**Crystals that contain nitrogen, volume per atom, density of states near the Fermi level and density**

I calculated the volume per atom, density of states near the Fermi level and density of 9 crystals that contain nitrogen with PBE in VASP, and the table below lists the results. I took the mean atomic mass from the formula, not from the calculations.

| crystal | structure | volume per atom (Å³) | DOS within 0.2 eV of the Fermi level (states/eV per atom) | density (g/cm³) | mean atomic mass (u) |
|---|---|---|---|---|---|
| Ca2Ru2N3F3 | Fmm2 | 18.025 | 0.19 | 3.5 | 38 |
| TiRuCN | R3m | 10.213 | 0.67 | 7.1 | 44 |
| ZrTi2Mo2N5 | C2/m | 10.433 | 0.47 | 7.1 | 45 |
| TiMoN | I4_1md | 12.193 | 0.87 | 7.2 | 53 |
| GaInSb2N4 | R3m | 16.184 | 0.18 | 6.2 | 61 |
| HfTiRuN3 | P3m1 | 10.386 | 0.45 | 9.8 | 62 |
| Cr6IrRuN2 | P4/mmm | 11.048 | 1.28 | 9.5 | 63 |
| AlIn2As2N | P3m1 | 22.582 | 0.11 | 5.2 | 70 |
| Ga4Sb3N | Amm2 | 24.857 | 0.31 | 5.5 | 82 |

The density of states near the Fermi level of Cr6IrRuN2, 1.28 states/eV per atom, is the highest density of states near the Fermi level here, while that of AlIn2As2N, 0.11 states/eV per atom, is the lowest density of states near the Fermi level. Crystals with a higher density of states near the Fermi level mostly have a higher density as well, though not in every case. I note TiRuCN as an exception. Against HfTiRuN3, it has the higher density of states near the Fermi level (0.67 states/eV per atom against 0.45 states/eV per atom), while its density is lower (7.1 g/cm³ against 9.8 g/cm³).